The table below lists the mean nearest-neighbour distance and surface energy of 9 films with (100) faces, all calculated with SevenNet-l3i5 in SevenNet 0.13.0.

| crystal | crystal structure | film | mean nearest-neighbour distance (Å) | surface energy (J/m²) |
|---|---|---|---|---|
| Li2GeO3(100) | Cmc2_1 | 4.8 Å | 1.81 | 0.57 |
| IrSnO4(100) | Cmmm | 6.6 Å | 1.98 | 1.22 |
| CdO(100) | P4_2/mnm | 6.1 Å | 2.11 | 0.45 |
| ZrNi2Si2(100) | I4/mmm | 7.5 Å | 2.37 | 1.72 |
| NiPdGe2(100) | Pmn2_1 | 5.3 Å | 2.41 | 0.99 |
| SrFe2As2(100) | I4/mmm | 11.8 Å | 2.48 | 0.83 |
| CrWSi4(100) | C2/m | 11.5 Å | 2.54 | 1.50 |
| TiBrCl(100) | P4/nmm | 6.9 Å | 2.55 | -0.07 |
| HfTiSi3Ge(100) | C2 | 6.4 Å | 2.62 | 1.49 |

The mean nearest-neighbour distance is largest for HfTiSi3Ge(100) and smallest for Li2GeO3(100), with values of 2.62 Å and 1.81 Å respectively. The mean nearest-neighbour distance and the surface energy appear to be unrelated for the crystals considered here. Although their mean nearest-neighbour distances are almost equal, at 2.54 Å and 2.55 Å, CrWSi4(100) and TiBrCl(100) differ markedly in surface energy: 1.50 J/m² against -0.07 J/m².